### Calculated Fermi velocity and density for crystals that contain tellurium

We ran PBEsol calculations in Quantum ESPRESSO 7.5 on 7 crystals that contain tellurium, and the table shows the resulting Fermi velocity and density.

| crystal | mean Fermi velocity (×10⁵ m/s) | density (g/cm³) |
|---|---|---|
| CdPbTe2 (P4/mmm) | 5.370 | 7.90 |
| BiTe (R-3m) | 11.288 | 8.75 |
| ZrTe (zinc blende) | 2.517 | 5.48 |
| HgZnTe2 (P4/mmm) | 8.495 | 8.63 |
| RbMnTe2 (I-4m2) | 3.922 | 4.94 |
| ZnCdTe2 (P4/mmm) | 5.478 | 7.18 |
| YTe (rock salt) | 8.349 | 6.41 |

The density ranges from 4.94 g/cm³ for RbMnTe2 up to 8.75 g/cm³ for BiTe. As a rule of thumb for this table, a higher Fermi velocity goes along with a higher density, though not in every case. The tendency does not hold for YTe and CdPbTe2. Although the Fermi velocity of YTe is higher (8.349 ×10⁵ m/s against 5.370 ×10⁵ m/s), its density is lower than that of CdPbTe2 (6.41 g/cm³ against 7.90 g/cm³).